Computed density of states near the Fermi level and maximum zone-centre phonon frequency without LO shift of selected crystals of space group I-4m2

For 10 crystals of space group I-4m2, density of states near the Fermi level and maximum zone-centre phonon frequency without LO shift were computed at the PBEsol level using the unnamed plane-wave code and are summarized in the table.

| crystal | DOS within 0.2 eV of the Fermi level (states/eV per atom) | max. phonon at Γ, no LO shift (cm⁻¹) |
|---|---|---|
| VMoC | 0.7 | 800 |
| TiSiN | 0.7 | 701 |
| TiMoN | 0.5 | 670 |
| TiTa2NbN4 | 0.4 | 630 |
| ZrHfTi2N4 | 0.4 | 578 |
| Zr2TiMoN4 | 0.5 | 576 |
| ThGaSi | 0.7 | 380 |
| SrNiAgAs2 | 0.4 | 220 |
| ZnGaCuIr | 0.3 | 214 |
| InCuAg2 | 0.3 | 176 |

The data show a general trend of density of states near the Fermi level rising with maximum zone-centre phonon frequency without LO shift. Compared with ThGaSi, TiTa2NbN4 has a higher maximum zone-centre phonon frequency without LO shift (630 cm⁻¹ against 380 cm⁻¹), while its density of states near the Fermi level is lower (0.4 states/eV per atom against 0.7 states/eV per atom). Crystals that contain nitrogen (5 in total) show a mean maximum zone-centre phonon frequency without LO shift of 631 cm⁻¹, compared with 358 cm⁻¹ for the others.